## The distance to the site's neighbours and density of states near the Fermi level of point defects in crystals that contain selenium as calculated

For 12 point defects in crystals that contain selenium, the following table gives the distance to the site's neighbours and density of states near the Fermi level. These values come from calculations with r2SCAN, carried out in VASP.

| crystal | crystal structure | defect | mean distance to neighbours (Å) | DOS within 0.4 eV of the Fermi level (states/eV per atom) |
|---|---|---|---|---|
| ZnSnSeC | I2_12_12_1 | 12.5% As | 2.55 | 0.2 |
| Zr2As3Se | P4mm | Cl-doped, cell of 24 atoms | 2.90 | 0.2 |
| TiSe2 | – | 8.33% Sc, sheet | 2.67 | 0.1 |
| TaPbSe2 | P-6m2 | 25% W | 2.56 | 0.2 |
| Cr2Se3 | R-3 | 25% Co | 2.47 | 0.4 |
| Sn5Se7 | C2/m | 20% Bi | 2.84 | 0.3 |
| LaY3Se4 | Pm-3m | 12.5% Sr | 2.91 | 0.5 |
| ScGa2InSe6 | P-3m1 | As-doped, cell of 30 atoms | 2.43 | 0.3 |
| TaSe2 | – | V-doped, sheet, cell of 36 atoms | 2.58 | 0.4 |
| CuRh2Se4 | spinel | Pt-doped, cell of 28 atoms | 2.51 | 0.4 |
| Nb4VSe8 | P6_3/mmc | I-doped, cell of 26 atoms | 2.78 | 0.3 |
| InAgSe2 | R-3m | 25% Zn | 2.75 | 0.3 |

For this set of crystals, the distance to the site's neighbours and the density of states near the Fermi level vary largely independently of one another.